This table collects calculated distance to the site's neighbours and change in volume per atom for 15 point defects in crystals that contain tin. The calculations used LDA and were carried out in SIESTA.

| crystal | crystal structure | defect | mean distance to neighbours (Å) | change in volume (%) |
|---|---|---|---|---|
| SnC | P3m1 | 8.33% N | 1.53 | 0.22 |
| TiSn3S8 | R-3m | N-doped, cell of 24 atoms | 2.04 | -2.45 |
| NbSnS2 | P6_3/mmc | 6.25% O | 2.08 | -0.88 |
| SnO2 | P4_2/mnm | Zr-doped, cell of 24 atoms | 2.08 | 0.53 |
| CdSnP2 | I-42d | Ga-doped, cell of 40 atoms | 2.36 | -1.33 |
| SnO | P4/nmm | 25% Tl | 2.45 | 0.38 |
| Si2GeSn | Pmm2 | Ga-doped, −2.4% biaxial strain in the (001) plane, cell of 32 atoms | 2.47 | 0.33 |
| Si6SnC | P-42m | 4.17% In | 2.56 | 1.54 |
| SnSeS | P3m1 | 11.1% P, +0.75% biaxial strain in the (0001) plane | 2.60 | -2.78 |
| Ge3Sn | P-6m2 | 12.5% In | 2.61 | -0.15 |
| Li2CuSn | F-43m | 25% Ni | 2.62 | -1.32 |
| Si4Ge3Sn | Pm | 16.7% Bi | 2.68 | 4.28 |
| SiGe2Sn | R3m | 14.3% Bi | 2.72 | 1.91 |
| Ge7Sn3 | Cm | 16.7% Sb | 2.74 | 1.35 |
| YSn3 | Cu3Au type | 25% Hf | 3.20 | -1.73 |

- Of the crystals in the table, Si4Ge3Sn with 16.7% Bi has the largest change in volume per atom, at 4.28 %, and SnSeS with 11.1% P has the smallest change in volume per atom, at -2.78 %.
- Knowing the change in volume per atom of a crystal here says little about its distance to the site's neighbours.
- Of the crystals listed, 4 contain silicon. Their mean change in volume per atom is 2.02 %, while the others average -0.74 %.